# Band gap, in-plane Young's modulus, ionisation energy and mean nearest-neighbour distance of single layers

Below are the band gap, in-plane Young's modulus, ionisation energy and mean nearest-neighbour distance of 7 single layers. All values come from PW91 calculations run in SIESTA 5.4.2.

| crystal | band gap (eV) | in-plane Young's modulus (N/m) | ionisation energy (eV) | mean nearest-neighbour distance (Å) |
|---|---|---|---|---|
| PbI2 | 2.601 | 14 | 6.534 | 3.2864 |
| PbBr2 | 2.809 | 14 | 7.147 | 3.0914 |
| PbCl2 | 3.083 | 16 | 7.490 | 2.9558 |
| GeSe | 1.286 | 34 | 4.750 | 2.5846 |
| GeTe | 0.997 | 41 | 4.375 | 2.7726 |
| SnO | 2.049 | 64 | 5.079 | 2.1763 |
| GeO | 2.474 | 69 | 5.495 | 1.9560 |

Crystals with a larger mean nearest-neighbour distance mostly have a lower in-plane Young's modulus. GeTe and GeSe go against this tendency. The mean nearest-neighbour distance of GeTe is larger (2.7726 Å against 2.5846 Å), yet its in-plane Young's modulus is higher: 41 N/m against 34 N/m. The mean in-plane Young's modulus is 15 N/m for the 3 crystals that contain lead and 52 N/m for the others.